Calculations with PET-OMat-S in UPET yield the formation energy, elastic constant C12 and mean nearest-neighbour distance for 11 crystals that contain ruthenium. These values make up the table.

```
crystal,formation energy (eV/atom),C12 (GPa),mean nearest-neighbour distance (Å)
RuW3N4 (P3m1),-0.0545,182.9,2.011
PrRu3C2 (P6/mmm),-0.0036,153.1,2.296
Co2RuSi6 (P-3m1),-0.3827,103.9,2.319
Ir3Ru2Si10 (I4/mmm),-0.4189,126.8,2.463
AlCoCuRu (P4mm),-0.0841,161.9,2.503
RuMoSi (half-Heusler),-0.2228,178.6,2.514
Co2Ni3Ru3 (P-4m2),0.1308,182.0,2.554
Al5NiRu (R3m),-0.2286,72.9,2.604
ThRu2Ge2 (I4/mmm),-0.6740,139.1,2.627
NbAl2Ru3 (P-3m1),-0.6303,147.1,2.628
Ti2TaRu4W (P4/mmm),-0.3498,152.6,2.696
```

Where the formation energy is higher, the elastic constant C12 is usually higher too. Al5NiRu and NbAl2Ru3 form an exception. The formation energy of Al5NiRu (-0.2286 eV/atom) is higher than that of NbAl2Ru3 (-0.6303 eV/atom). Even so, the elastic constant C12 of Al5NiRu (72.9 GPa) is lower than that of NbAl2Ru3 (147.1 GPa). At 0.1308 eV/atom, the formation energy of Co2Ni3Ru3 is the highest in the table. At the other end stands ThRu2Ge2, with -0.6740 eV/atom.